Point defects in crystals that contain sulfur: maximum gap near the Fermi level and distance to the site's neighbours

Here you will find 20 point defects in crystals that contain sulfur, each with its maximum gap near the Fermi level and distance to the site's neighbours as calculated in VASP 6.6.1 at the r2SCAN level.

| crystal | crystal structure | defect | max. gap near the Fermi level (eV) | mean distance to neighbours (Å) |
|---|---|---|---|---|
| CdPbTeS | R3m | Al-doped, cell of 28 atoms | 0.874 | 2.788 |
| WSeS | – | 8.33% Bi, sheet | 1.583 | 2.871 |
| Ge2SeS3 | – | 16.7% P, sheet | 0.262 | 2.398 |
| ZrPtSe2S2 | – | 12.5% I, sheet | 0.382 | 3.145 |
| Cd8SeS7 | Cmmm | Br-doped, cell of 32 atoms | 0.404 | 2.902 |
| CdS | zinc blende | Gd-doped, cell of 32 atoms | 1.633 | 2.653 |
| MoTeS | – | Bi-doped, sheet, cell of 36 atoms | 0.855 | 2.866 |
| ZnGa2S4 | I-4 | Cd-doped, cell of 35 atoms | 2.891 | 2.522 |
| BaCu2S2 | I4/mmm | Cs-doped, cell of 25 atoms | 1.032 | 3.363 |
| HfTiS4 | Pc | Cl-doped, cell of 24 atoms | 0.471 | 2.591 |
| In2S3 | R-3c | Al-doped, cell of 30 atoms | 1.150 | 2.469 |
| K2Sb4S7 | C2/c | Si-doped, cell of 26 atoms | 1.031 | 2.139 |
| GaTlSeS | – | 25% As, sheet | 1.156 | 2.425 |
| Cd3SeS2 | I-4m2 | Br-doped, cell of 30 atoms | 1.304 | 2.877 |
| Cd6SeS5 | Cm | 10% As | 1.114 | 2.601 |
| MgZn4S5 | R3m | 6.67% P | 1.660 | 2.445 |
| PtS | P4_2/mmc | 12.5% P | 0.543 | 2.287 |
| Pb2SeS | P4/nmm | 25% P | 0.304 | 2.993 |
| BaZnSO | Cmcm | 25% In | 1.844 | 2.141 |
| K2S | antifluorite | Se-doped, cell of 24 atoms | 2.695 | 3.278 |

The distance to the site's neighbours and the maximum gap near the Fermi level vary largely independently of each other across the table. On average, the distance to the site's neighbours comes to 2.369 Å for the 3 crystals that contain zinc and to 2.744 Å for the remaining ones.